## Calculated shear modulus, Debye temperature and volume per atom of crystals that contain arsenic

The table below gives the shear modulus, Debye temperature and volume per atom of 13 crystals that contain arsenic, all calculated with PET-MAD-S 1.6 in UPET.

```
crystal     structure  shear modulus (GPa)  elastic Debye temperature (K)  volume per atom (Å³)
Ta3NbAs2P2         Cm                104.0                         405.40                16.570
TaWMoAs3         Amm2                109.0                         399.85                16.573
TaAs2          I4/mmm                 93.1                         374.92                16.671
TaNb3As2P2       Pmm2                 96.2                         439.19                16.726
ScGaAs2          R-3m                 23.7                         256.74                19.832
WAs2             Pa-3                 11.8                         141.60                19.867
Al5As2P3           C2                 44.4                         463.60                21.445
SnAs        rock salt                 36.1                         266.70                23.904
Ga5In2As7          Cm                 35.6                         293.86                24.342
Ga5SbAs6         P31m                 13.3                         185.66                24.726
Ga2AsCl        Pmn2_1                 13.0                         204.05                26.679
AlGa2Sb2As     C222_1                 32.8                         282.68                26.836
In6Sb3As2P         Cm                 22.8                         215.56                31.052
```

Of all the crystals here, In6Sb3As2P has the largest volume per atom (31.052 Å³) and Ta3NbAs2P2 the smallest (16.570 Å³). In most cases a higher shear modulus goes with a smaller volume per atom, although there are exceptions. There are exceptions, such as AlGa2Sb2As compared with WAs2. The shear modulus is higher for AlGa2Sb2As, at 32.8 GPa rather than 11.8 GPa, and yet the volume per atom is larger, at 26.836 Å³ rather than 19.867 Å³. Likewise, SnAs has a shear modulus of 36.1 GPa and ScGaAs2 one of 23.7 GPa, so the shear modulus of SnAs is higher. Even so, the volume per atom of SnAs (23.904 Å³) is larger than that of ScGaAs2 (19.832 Å³). Split the table into the 4 crystals that contain tantalum and the rest, and the mean volume per atom is 16.635 Å³ in the first group and 24.298 Å³ in the second.